# Crystals that contain gallium and their Debye temperature, maximum zone-centre phonon frequency without LO shift and longitudinal speed of sound

Table entries give the Debye temperature, maximum zone-centre phonon frequency without LO shift and longitudinal speed of sound for 17 crystals that contain gallium. These values come from MACE-MPA-0 calculations carried out in MACE. Unlike the other columns, the mean atomic mass comes from the formula alone.

| crystal | structure | elastic Debye temperature (K) | max. phonon at Γ, no LO shift (cm⁻¹) | mean atomic mass (u) | longitudinal speed of sound (km/s) |
|---|---|---|---|---|---|
| GaPt7 | Fm-3m | 240 | 192.9 | 179.4 | 4.1 |
| GaNi4CuSe8 | F-43m | 261 | 235.1 | 71.4 | 4.2 |
| Al2Ga3InSb6 | P3m1 | 231 | 283.8 | 92.4 | 4.0 |
| LiGaNiCl6 | P-31c | 307 | 292.7 | 38.7 | 4.7 |
| AlGaCu2Te2Se2 | C2 | 237 | 299.2 | 79.6 | 3.9 |
| AlGa3Sb3As | R3m | 248 | 325.6 | 84.5 | 4.1 |
| Al2Ga6SbAs7 | P3m1 | 291 | 329.8 | 69.9 | 4.7 |
| Ga5As4P | Cm | 319 | 334.6 | 67.9 | 4.9 |
| AlGa7As7P | Cm | 312 | 334.9 | 66.9 | 5.0 |
| Ga4In4As5P3 | P3m1 | 265 | 336.6 | 75.4 | 4.4 |
| GaCd4AgO6 | P2/m | 249 | 455.2 | 60.3 | 4.0 |
| Ga2InBiO6 | P-3m1 | 410 | 605.7 | 55.9 | 5.7 |
| Sc8GaInN10 | P-1 | 748 | 616.2 | 34.2 | 8.5 |
| Sc3AlGaN5 | R3m | 767 | 662.1 | 30.2 | 8.9 |
| GdGa3O6 | Cm | 371 | 677.9 | 46.2 | 5.4 |
| ScAl2GaN4 | P-42m | 675 | 692.0 | 28.1 | 8.5 |
| GaInB2N4 | P2/m | 468 | 1710.9 | 32.8 | 6.5 |

- The longitudinal speed of sound ranges from 3.9 km/s for AlGaCu2Te2Se2 to 8.9 km/s for Sc3AlGaN5.
- The table shows a tendency for the Debye temperature to grow as the longitudinal speed of sound grows.
- The tendency does not hold for GaPt7 and GaCd4AgO6: GaPt7 has the higher longitudinal speed of sound, 4.1 km/s against 4.0 km/s, but a lower Debye temperature, 240 K against 249 K.

Whether each of these crystals can actually be made is not shown by such calculations. Some are known only on paper.